Listed below are the mean nearest-neighbour distance and surface energy of 9 films with (100) faces that contain oxygen. The values were calculated with LAMMPS at the rigid-ion Morse level.

| crystal | crystal structure | film | mean nearest-neighbour distance (Å) | surface energy (J/m²) |
|---|---|---|---|---|
| CaLi2GeO4(100) | I-42m | 7.7 Å | 1.85 | 1.181 |
| Sr2TiSnO6(100) | P4/mbm | 5.7 Å | 2.02 | 1.425 |
| SnO2(100) | I4_1/amd | 4.0 Å | 1.98 | 1.701 |
| Al2O3(100) | C2/m | 11.5 Å | 1.75 | 1.725 |
| Sr2ZrTiO6(100) | I4/m | 11.4 Å | 2.07 | 1.731 |
| SiGeO4(100) | P-42_1m | 8.5 Å | 1.69 | 1.864 |
| SrZrO3(100) | Pnma | 8.7 Å | 2.15 | 1.869 |
| GeSnO4(100) | Pmn2_1 | 6.1 Å | 1.80 | 2.002 |
| ZrTiO4(100) | P-42_1m | 4.8 Å | 1.88 | 2.108 |

The largest mean nearest-neighbour distance is found for SrZrO3(100) (2.15 Å), the smallest for SiGeO4(100) (1.69 Å). No clear relation between mean nearest-neighbour distance and surface energy is apparent in this set.